**Calculated change in volume per atom, distance to the site's neighbours and substitution energy for copper-doped crystals**

Here are change in volume per atom, distance to the site's neighbours and substitution energy for 6 copper-doped crystals. None of these are measured. They were calculated with PET-OMat-S in UPET 0.3.1.

| crystal | crystal structure | defect | change in volume (%) | mean distance to neighbours (Å) | substitution energy (eV) |
|---|---|---|---|---|---|
| SrZn2Sb2 | P-3m1 | Cu-doped, cell of 30 atoms | −0.79 | 2.715 | 0.529 |
| PtSi | Pnma | Cu-doped, cell of 32 atoms | −0.54 | 2.649 | 1.511 |
| ZnCd3Te3Se | R3m | Cu-doped, cell of 32 atoms | −2.36 | 2.606 | 0.906 |
| Co3NiSi8 | Pm-3m | Cu-doped, cell of 48 atoms | 0.44 | 2.387 | 1.287 |
| CdZnS2 | R3m | Cu-doped, cell of 28 atoms | −0.69 | 2.363 | 1.525 |
| Mg2ZnCdO4 | P4/mmm | Cu-doped, cell of 32 atoms | 0.40 | 2.269 | 4.785 |

The distance to the site's neighbours ranges from 2.269 Å for Cu-doped Mg2ZnCdO4 to 2.715 Å for Cu-doped SrZn2Sb2. There is a tendency here. A higher substitution energy mostly means a smaller distance to the site's neighbours. Cu-doped PtSi and Cu-doped ZnCd3Te3Se are one exception. The substitution energy of Cu-doped PtSi is higher (1.511 eV against 0.906 eV). But its distance to the site's neighbours is larger (2.649 Å against 2.606 Å). Split the table in two. The 3 crystals that contain cadmium have a mean distance to the site's neighbours of 2.413 Å. The rest have a mean of 2.584 Å. All defects here are neutral. The energies refer to exchanging atoms with the pure elements.